**Films with (100) faces that contain nickel: net spin moment per atom and surface energy**

For 9 films with (100) faces that contain nickel, the table gives the net spin moment per atom and surface energy as calculated with PBE in GPAW 26.7.0.

| crystal | crystal structure | film | net moment per atom (μB) | surface energy (J/m²) |
|---|---|---|---|---|
| MgNiF4(100) | Cmmm | 9.9 Å | 0.3 | 0.56 |
| Co2NiIr(100) | P2_1/m | 5.1 Å | 1.3 | 2.54 |
| Ni5Ag2(100) | C2/m | 5.1 Å | 0.5 | 1.44 |
| SrCoNiAs2(100) | I-4m2 | 6.0 Å | 0.0 | 0.88 |
| Ni4Pt3(100) | C2/m | 16.0 Å | 0.6 | 2.03 |
| CoNi3Pt2(100) | C2/m | 19.2 Å | 0.8 | 1.36 |
| Ni3Cu(100) | I4/mmm | 7.1 Å | 0.4 | 2.05 |
| Ni3Pd2(100) | C2/m | 11.2 Å | 0.6 | 1.83 |
| FeNi(100) | P4/nmm | 7.5 Å | 1.7 | 2.39 |

In most cases, a crystal whose surface energy is higher also has a larger net spin moment per atom. Compare Ni3Cu(100) with CoNi3Pt2(100): the surface energy is 2.05 J/m² and 1.36 J/m², so Ni3Cu(100) has the higher surface energy. The net spin moment per atom of Ni3Cu(100) (0.4 μB) is nevertheless smaller than that of CoNi3Pt2(100) (0.8 μB). Highest value of net spin moment per atom: FeNi(100), 1.7 μB. Lowest value: SrCoNiAs2(100), 0.0 μB.